## Elastic constant C13 and elastic constant C11 for a set of crystals of space group P3m1

Calculations with r2SCAN in the unnamed plane-wave code gave the elastic constant C13 and elastic constant C11 of the 18 crystals of space group P3m1 in this table. The formula alone fixes the mean atomic mass, so it is not a result of the calculations. Calculations of this kind do not show whether all of these crystals can be made, and some exist only on paper.

| crystal | C13 (GPa) | C11 (GPa) | mean atomic mass (u) |
|---|---|---|---|
| Al2GaN3 | 101 | 392.67 | 27.62 |
| GaBSb2 | 28 | 128.88 | 81.01 |
| TiWSiC3 | 127 | 354.09 | 49.30 |
| HfWSi | 141 | 205.80 | 130.14 |
| Zn5HgTe5S | 30 | 77.68 | 99.80 |
| GePbC2 | 46 | 263.73 | 75.96 |
| Si2Ge3Sn | 30 | 144.76 | 65.46 |
| Ga6SbAs5 | 30 | 131.10 | 76.23 |
| HfRuN | 150 | 303.11 | 97.86 |
| TiNbCN | 167 | 492.84 | 41.70 |
| Cd4SeS3 | 42 | 80.86 | 78.10 |
| Al5GaAs3N3 | 71 | 172.78 | 39.28 |
| LaScO3 | 78 | 190.90 | 46.37 |
| Al2CuRh | 93 | 212.12 | 55.10 |
| GaIn5SbN5 | 31 | 156.23 | 69.63 |
| SiC7 | 66 | 832.89 | 14.02 |
| ZrSiC2 | 101 | 284.29 | 35.83 |
| GaIn2As2P | 35 | 113.23 | 80.03 |

As a tendency, the elastic constant C11 is higher where the elastic constant C13 is higher. HfWSi and SiC7 go against it. Although the elastic constant C13 of HfWSi (141 GPa) is higher than that of SiC7 (66 GPa), its elastic constant C11 (205.80 GPa) is lower than the 832.89 GPa of SiC7. Those that contain carbon, 5 in all, average 445.57 GPa in elastic constant C11. The remaining crystals average 177.70 GPa.